This table gives band gap, ionisation energy and mean nearest-neighbour distance for 8 sheets that contain selenium. The values are not measured. They were calculated with optB86b-vdW, using VASP.

| crystal | form | band gap (eV) | ionisation energy (eV) | mean nearest-neighbour distance (Å) |
|---|---|---|---|---|
| SnSe | 3 layers | 0.7 | 4.48 | 2.755 |
| GeSe | single layer | 1.1 | 4.58 | 2.547 |
| WSe2 | 2 layers | 1.3 | 5.20 | 2.544 |
| Sc2Te2Se | single layer | 0.2 | 5.34 | 2.827 |
| WMoSe4 | single layer | 1.5 | 5.38 | 2.537 |
| InBiTeSe2 | single layer | 0.4 | 5.43 | 2.888 |
| BiSbTeSe2 | single layer | 0.9 | 5.76 | 2.913 |
| InSe | single layer | 1.6 | 6.15 | 2.665 |

Of all crystals in the table, InSe has the largest band gap and Sc2Te2Se the smallest. As a rule of thumb for this table, the larger the band gap, the smaller the mean nearest-neighbour distance. Not every pair of crystals follows it. Compare BiSbTeSe2 and Sc2Te2Se. BiSbTeSe2 has the larger band gap, 0.9 eV against 0.2 eV. Its mean nearest-neighbour distance, however, is larger: 2.913 Å against 2.827 Å. Averaged over the 3 crystals that contain tellurium, the band gap is 0.5 eV. Averaged over the rest, it is 1.2 eV.